Listed are 11 crystals of space group P4mm together with their band gap and lattice parameter a. The values were calculated in VASP 6.6.1 with MS2.

```
crystal    band gap (eV)  a (Å)
TiTaNbCo9            0.0  3.577
CoRuSiGe             0.0  2.907
CoNiSiGe             0.0  2.795
Pd2SiGe              0.0  3.391
Li2PbBiN             0.0  3.317
Pt2SiGe              0.0  3.458
KNbO3                1.7  4.018
TiGeO3               1.8  3.780
MgHfO3               2.3  3.936
MgZrO3               2.5  3.906
MgTiO3               3.3  3.702
```

Of all entries, the lattice parameter a is largest for KNbO3 and smallest for CoNiSiGe, the values being 4.018 Å and 2.795 Å respectively. Taken as a whole, the data suggest that a larger lattice parameter a is usually accompanied by a larger band gap.

An exception is KNbO3 compared with MgTiO3: its lattice parameter a is larger, 4.018 Å against 3.702 Å, yet its band gap, 1.7 eV, is smaller than the 3.3 eV of MgTiO3. In the series MgTiO3 3.702 Å, MgZrO3 3.906 Å, MgHfO3 3.936 Å, in which one element is replaced by the next member of its group, the lattice parameter a increases at every step. Of the crystals listed, 5 contain oxygen. Their lattice parameter a averages 3.868 Å, while the remaining crystals average 3.241 Å.